The table lists the change in volume per atom, distance to the site's neighbours and density of states near the Fermi level of 10 point defects in crystals that contain germanium, calculated with r2SCAN in VASP.

| crystal | crystal structure | defect | change in volume (%) | mean distance to neighbours (Å) | DOS within 0.4 eV of the Fermi level (states/eV per atom) |
|---|---|---|---|---|---|
| MnAlGe | P4/nmm | 12.5% Si | -0.81 | 2.58 | 0.3 |
| Pt2SiGe | Pmn2_1 | 25% Ga | -0.68 | 2.68 | 0.2 |
| Y4Ge3 | I-43d | 8.33% As | -0.42 | 3.08 | 0.5 |
| Ge | diamond | 3.12% As | 0.95 | 2.51 | 0.2 |
| Si7GeC6 | Cm | 7.14% Al | 0.98 | 2.02 | 0.0 |
| V3Ge | Pm-3n | 8.33% Mo | 1.10 | 2.78 | 1.1 |
| Si2GeC | P3m1 | 25% B | 1.16 | 2.05 | 0.1 |
| TiGe2 | Fddd | 12.5% Hf | 1.37 | 2.83 | 0.4 |
| Si2GeSn | P3m1 | 25% In | 5.32 | 2.76 | 0.1 |
| Si2GeSn2 | Imm2 | 25% In | 5.92 | 2.75 | 0.2 |

The largest distance to the site's neighbours in the table was found for Y4Ge3 with 8.33% As, at 3.08 Å, and the smallest for Si7GeC6 with 7.14% Al, at 2.02 Å. The density of states near the Fermi level tended to rise with the distance to the site's neighbours. Against this tendency, the distance to the site's neighbours of Si2GeSn with 25% In (2.76 Å) exceeded that of MnAlGe with 12.5% Si (2.58 Å), while the density of states near the Fermi level of Si2GeSn with 25% In, at 0.1 states/eV per atom, was lower than that of MnAlGe with 12.5% Si, at 0.3 states/eV per atom.